# Computed elastic constant C33, density and longitudinal speed of sound across crystals of two elements

Listed below are the elastic constant C33, density and longitudinal speed of sound of 11 crystals of two elements. The numbers come from calculations with LDA as the method and GPAW 26.7.0 as the code. The mean atomic mass in the table is not a calculated result but follows directly from the formula.

| crystal | structure | C33 (GPa) | density (g/cm³) | longitudinal speed of sound (km/s) | mean atomic mass (u) |
|---|---|---|---|---|---|
| Sr2Hg | I4/mmm | 36.04 | 5.900 | 2.772 | 125 |
| NaGe2 | CdI2 type | 36.27 | 4.176 | 3.824 | 56 |
| InAs | wurtzite | 118.26 | 5.793 | 4.108 | 95 |
| HfIr | P4/mmm | 357.48 | 18.600 | 4.211 | 185 |
| GeSe | R3m | 67.39 | 5.937 | 4.265 | 76 |
| LaGa2 | P6/mmm | 107.00 | 6.831 | 4.753 | 93 |
| TaP | I4_1md | 314.63 | 11.585 | 5.828 | 106 |
| ZnO | wurtzite | 243.14 | 6.020 | 6.052 | 41 |
| GaP | wurtzite | 196.50 | 4.167 | 6.230 | 50 |
| Si5Sn | P3m1 | 172.03 | 3.297 | 6.586 | 43 |
| BP | wurtzite | 481.82 | 3.060 | 11.469 | 21 |

In the longitudinal speed of sound column, the top value is found for BP and the bottom value for Sr2Hg, 11.469 km/s and 2.772 km/s respectively. As a rule, where the mean atomic mass is higher, the longitudinal speed of sound is lower. The mean atomic mass of TaP is higher than that of NaGe2, 106 u compared with 56 u, and still its longitudinal speed of sound is higher: 5.828 km/s for TaP, 3.824 km/s for NaGe2. A mean longitudinal speed of sound of 7.842 km/s is found for the 3 crystals that contain phosphorus, compared with 4.571 km/s for all others.

LDA usually gives volumes slightly smaller than measured, and so densities slightly too high.